For this table we calculated the volume per atom and band gap of 16 crystals that contain magnesium, using PBE+D3(BJ) as implemented in VASP. The mean atomic mass column needs no calculation of its own, since the formula fixes it.

```
crystal             volume per atom (Å³)  mean atomic mass (u)  band gap (eV)
Li2MgO2 (P-3m1)                      8.3                 14.04          5.241
Mg4SiSnO8 (F-43m)                   10.5                 26.57          3.162
Mg3ZnO4 (P3m1)                      11.9                 25.29          2.147
MgZn3O4 (P3m1)                      12.1                 35.56          1.180
MgTiO3 (P4mm)                       12.5                 24.03          2.880
MgO (Pm-3n)                         14.5                 20.15          2.953
Mg5ZnO6 (P-4m2)                     14.6                 23.57          2.452
MgCd3O4 (P3m1)                      15.5                 53.19          0.177
Mg10GeBi (C2)                       21.7                 43.72          0.000
MgCl2 (Pmma)                        22.7                 31.74          4.362
Mg2Zn2Br3Cl5 (P1)                   23.3                 49.69          3.684
MgCdCl4 (C2/m)                      23.6                 46.42          3.902
MgCl2 (Ibam)                        25.8                 31.74          5.020
MgCl2 (P-4m2)                       26.2                 31.74          5.003
CsMgBr3 (P6_3/mmc)                  32.4                 79.39          4.190
Mg4Pb2I11Br (Pm)                    35.5                110.41          2.434
```

At the upper end of the volume per atom range is Mg4Pb2I11Br, with 35.5 Å³. At the lower end is Li2MgO2, with 8.3 Å³. There is a general trend in the table for the volume per atom to be larger where the mean atomic mass is higher. One exception is MgCd3O4. Its mean atomic mass is higher than that of MgCl2 (P-4m2) (53.19 u against 31.74 u), yet its volume per atom is smaller (15.5 Å³ against 26.2 Å³). Grouping the rows helps here: the crystals that contain oxygen, 8 in all, have a mean volume per atom of 12.5 Å³, and the others have a mean of 26.4 Å³.